The table below lists the density and volume per atom of 10 crystals of space group P321 that contain oxygen, all calculated with r2SCAN in VASP.

```json
[
  {"crystal": "ZrTiO2", "density (g/cm³)": 6.076, "volume per atom (Å³)": 11.69},
  {"crystal": "HfGeO4", "density (g/cm³)": 4.088, "volume per atom (Å³)": 21.34},
  {"crystal": "SnCO4", "density (g/cm³)": 3.710, "volume per atom (Å³)": 14.52},
  {"crystal": "SnSiO4", "density (g/cm³)": 3.004, "volume per atom (Å³)": 19.42},
  {"crystal": "SiGeO4", "density (g/cm³)": 2.727, "volume per atom (Å³)": 16.71},
  {"crystal": "CaCO3", "density (g/cm³)": 2.678, "volume per atom (Å³)": 12.41},
  {"crystal": "TiGeO4", "density (g/cm³)": 2.632, "volume per atom (Å³)": 19.40},
  {"crystal": "SiCO4", "density (g/cm³)": 2.552, "volume per atom (Å³)": 11.29},
  {"crystal": "Si3GeO8", "density (g/cm³)": 2.441, "volume per atom (Å³)": 16.15},
  {"crystal": "ZrTiSi2O8", "density (g/cm³)": 2.310, "volume per atom (Å³)": 19.37}
]
```

A quick scan shows that the volume per atom ranges from 11.29 Å³ for SiCO4 up to 21.34 Å³ for HfGeO4. In this set of crystals, the density does not tell us much about the volume per atom. The two show no clear connection. A useful relation: density = 1.6605 × (mean atomic mass in u) / (volume per atom in Å³), with the density in g/cm³. Compare CaCO3 and TiGeO4: their density is nearly the same (2.678 g/cm³ and 2.632 g/cm³), but their volume per atom differs clearly (12.41 Å³ and 19.40 Å³).